# Table of density of states near the Fermi level, mean nearest-neighbour distance and work function for films that contain tantalum

The density of states near the Fermi level, mean nearest-neighbour distance and work function below were calculated for 9 films that contain tantalum with PBEsol, using VASP 6.6.1.

| crystal | crystal structure | film | DOS within 0.2 eV of the Fermi level (states/eV per atom) | mean nearest-neighbour distance (Å) | work function (eV) |
|---|---|---|---|---|---|
| MgTaN2(110) | P4/mmm | 4.4 Å | 0.28 | 2.095 | 2.5 |
| TiTaSi3Ge(100) | C2 | 8.4 Å | 0.57 | 2.564 | 4.4 |
| TaNbCN(11-20) | P3m1 | 9.0 Å | 0.57 | 2.118 | 4.2 |
| TaAlCuIr(110) | – | 8 Å, Ta at the surface | 0.64 | 2.558 | 4.4 |
| Ta2NbSi6(001) | C222 | 13.1 Å | 0.65 | 2.575 | 4.3 |
| Ta2Se(100) | P4/nmm | 5.0 Å | 0.67 | 2.578 | 3.9 |
| TiTaCoRu(110) | P4mm | 4.3 Å | 0.70 | 2.435 | 4.4 |
| TaNbRu2(110) | P4/mmm | 8.5 Å | 0.98 | 2.628 | 4.7 |
| TiTaMo2(010) | Imm2 | 6.7 Å | 1.23 | 2.647 | 4.7 |

Where the mean nearest-neighbour distance is larger, the density of states near the Fermi level is usually higher too. TiTaSi3Ge(100) and TiTaCoRu(110) are an exception. With 2.564 Å against 2.435 Å, TiTaSi3Ge(100) has the larger mean nearest-neighbour distance, yet its density of states near the Fermi level of 0.57 states/eV per atom is lower than the 0.70 states/eV per atom of TiTaCoRu(110). The density of states near the Fermi level ranges from 0.28 states/eV per atom for MgTaN2(110) to 1.23 states/eV per atom for TiTaMo2(010).